# Band gaps for crystals that contain boron

The table lists the band gaps of 16 crystals that contain boron, calculated with PBEsol in GPAW 26.7.0. All calculations start from structures relaxed with rev-vdW-DF2. Unlike the other columns, the mean atomic mass needs no calculation and follows from the formula.

```
crystal,structure,mean atomic mass (u),band gap (eV)
CuAgB2C2,P-3m1,36,0.0
ScB2P3,Cmcm,27,0.0
NaAgB2C2,P-3m1,29,0.0
B2SbN3,P6_3/mmc,31,0.0
BP,P6_3/mmc,21,0.0
Ga4B2P3N3,P3m1,36,0.0
B2PN,P-6m2,17,0.0
AlB2P3,Cmcm,24,0.5
B8SbN7,Fmm2,19,0.6
BN,rock salt,12,1.2
Al2B2PN3,Pmm2,19,1.5
B6PN5,R32,14,1.7
B8PN7,Fmm2,13,2.0
BN,Fmm2,12,3.3
BN,zinc blende,12,4.3
BN,wurtzite,12,5.0
```

The band gap and the mean atomic mass tend to move in opposite directions: where the band gap is larger, the mean atomic mass is usually lower. AlB2P3 goes against this tendency. Its band gap is larger than that of B2PN (0.5 eV against 0.0 eV), yet its mean atomic mass is higher (24 u against 17 u). Averaged over the 11 crystals that contain nitrogen, the band gap is 1.8 eV. For the rest it is 0.1 eV.

PBEsol tends to give band gaps below the measured values. These calculations say nothing about whether each crystal can be made. Some of them have never been more than hypothetical.